# Crystals of three elements compared by formation energy, density of states near the Fermi level and mean nearest-neighbour distance

We calculated the formation energy, density of states near the Fermi level and mean nearest-neighbour distance of 14 crystals of three elements with vdW-DF-cx, running the calculations in SIESTA. The table gathers the results. Unlike the other values, the mean atomic mass is simply worked out from the formula of each crystal.

| crystal | structure | formation energy (eV/atom) | DOS within 0.2 eV of the Fermi level (states/eV per atom) | mean nearest-neighbour distance (Å) | mean atomic mass (u) |
|---|---|---|---|---|---|
| TaW2Mo | P4/mmm | −0.086 | 0.381 | 2.76 | 161.15 |
| GaInAs2 | R-3m | −0.064 | 0.568 | 2.74 | 83.60 |
| HfMoN2 | P-6m2 | −1.253 | 0.627 | 2.19 | 75.61 |
| InAuSe2 | R3m | −0.128 | 0.258 | 2.80 | 117.43 |
| CoPtSi2 | Pmc2_1 | −0.634 | 0.245 | 2.31 | 77.55 |
| AuPdSn2 | P-3m1 | −0.300 | 0.355 | 2.78 | 135.20 |
| In4SnC2 | R3m | 0.743 | 0.305 | 2.50 | 86.00 |
| ZrCuPb2 | P4/nmm | −0.021 | 0.533 | 2.89 | 142.29 |
| NbVSi2 | Immm | −0.338 | 0.629 | 2.52 | 50.00 |
| Al6Co2Ni | P-3m1 | −0.301 | 0.616 | 2.44 | 37.61 |
| Co2NiSi6 | P-3m1 | −0.469 | 0.234 | 2.30 | 38.34 |
| LiTlGe | half-Heusler | −0.080 | 0.135 | 2.82 | 94.65 |
| NbPt2Se6 | C2/m | −0.420 | 0.607 | 2.56 | 106.32 |
| TaMoSe4 | P-6m2 | −0.758 | 0.439 | 2.58 | 98.80 |

In this table, mean nearest-neighbour distance and mean atomic mass tend to move in the same direction, with a larger mean nearest-neighbour distance in most cases pairing with a higher mean atomic mass. Al6Co2Ni and HfMoN2 run against this tendency. Al6Co2Ni has the larger mean nearest-neighbour distance of the two (2.44 Å and 2.19 Å), while its mean atomic mass is lower (37.61 u and 75.61 u).